Here we look at 11 crystals of space group P4/nmm that contain arsenic. For each one, the table gives the mean nearest-neighbour distance and density as calculated with PET-MAD-S 1.6 using UPET 0.3.1.

\begin{tabular}{lrr}
\hline
crystal & mean nearest-neighbour distance (Å) & density (g/cm³) \\
\hline
BaZnAsF & 2.6045 & 5.73 \\
KMgAs & 2.9645 & 2.86 \\
NaFeAs & 2.5357 & 4.92 \\
NiRhAs & 2.3634 & 10.02 \\
NaMgAs & 2.7695 & 2.98 \\
ZrCuSiAs & 2.5862 & 6.60 \\
Pd2PbAs2 & 2.6727 & 9.50 \\
CuHgAs & 2.4657 & 10.17 \\
NbSiAs & 2.6170 & 6.67 \\
Cu2As & 2.4503 & 8.03 \\
LiMgAs & 2.6233 & 3.37 \\
\hline
\end{tabular}

The largest mean nearest-neighbour distance belongs to KMgAs, at 2.9645 Å. At the other end sits NiRhAs, whose mean nearest-neighbour distance of 2.3634 Å is the smallest in the table. As a general pattern, the density tends to be lower where the mean nearest-neighbour distance is larger. Some crystals may not follow it.

Exceptions do occur, such as Pd2PbAs2 compared with NaFeAs. With 2.6727 Å against 2.5357 Å, Pd2PbAs2 has the larger mean nearest-neighbour distance, but its density (9.50 g/cm³) is higher than that of NaFeAs (4.92 g/cm³). Consider the series LiMgAs 2.6233 Å, NaMgAs 2.7695 Å, KMgAs 2.9645 Å. From one crystal to the next, a single element is replaced by the one below it in the same group, and each time the mean nearest-neighbour distance increases.